This page gives calculated band gap and effective electron mass for 10 crystals that contain silicon. The calculations were done in GPAW at the PBE+D3(BJ) level. The mean atomic mass is not a calculated result. It follows directly from the formula. These results don't settle whether each crystal can be made. Some of them have only ever existed on paper.

| crystal | mean atomic mass (u) | band gap (eV) | electron mass (mₑ) |
|---|---|---|---|
| Mg2ZnSi3N6 (Cm) | 24 | 1.305 | 0.3 |
| SiSeS (P3m1) | 46 | 0.597 | 0.3 |
| Zr2SiGeO8 (Pmm2) | 34 | 1.661 | 0.4 |
| SiSn3S8 (C2/m) | 53 | 1.128 | 0.4 |
| SiSnS4 (P3m1) | 46 | 0.796 | 0.4 |
| SiSn3S8 (P-3m1) | 53 | 0.891 | 0.5 |
| Si2Se3S (Cm) | 54 | 1.675 | 0.7 |
| Si2SeS3 (Cm) | 39 | 2.233 | 0.8 |
| Si3As2O9 (P6_3/m) | 27 | 4.840 | 1.6 |
| SiGe2Pb3Cl18 (R32) | 60 | 2.087 | 2.0 |

There is a rough trend that the band gap is larger where the effective electron mass is larger. The trend breaks for SiSnS4 and Mg2ZnSi3N6. SiSnS4 has an effective electron mass of 0.4 mₑ and Mg2ZnSi3N6 one of 0.3 mₑ, yet the band gap is 0.796 eV for SiSnS4 and 1.305 eV for Mg2ZnSi3N6, so smaller for SiSnS4.

SiSn3S8 (P-3m1) and Zr2SiGeO8 also go against the trend: the effective electron mass of SiSn3S8 (P-3m1) is larger (0.5 mₑ against 0.4 mₑ), yet its band gap is smaller (0.891 eV against 1.661 eV). The largest band gap in the table belongs to Si3As2O9 (4.840 eV), the smallest band gap to SiSeS (0.597 eV).